## Calculated volume per atom and density for crystals of two elements

The table lists 8 crystals of two elements with their volume per atom and density, calculated with PBE-EpsX in VASP 6.6.1.

```
crystal,structure,volume per atom (Å³),density (g/cm³)
PbTe,rock salt,35.28,7.88
SrTe,CsCl type,34.16,5.23
PbSe,rock salt,29.92,7.94
GaAs,zinc blende,23.69,5.07
ZnSe,zinc blende,23.43,5.12
GaP,zinc blende,20.72,4.04
BAs,zinc blende,13.80,5.16
BN,zinc blende,5.84,3.53
```

The highest density belongs to PbSe, at 7.94 g/cm³. The lowest belongs to BN, at 3.53 g/cm³. The volume per atom and the density tend to rise together: a larger volume per atom usually means a higher density. For GaAs and BAs, the volume per atom is 23.69 Å³ and 13.80 Å³, and the density is 5.07 g/cm³ and 5.16 g/cm³. Here the crystal with the larger volume per atom has the lower density, against the tendency. Two quantities fix the density: the mean atomic mass and the volume per atom. Their ratio, with mass in u and volume in Å³, becomes g/cm³ after multiplication by 1.6605.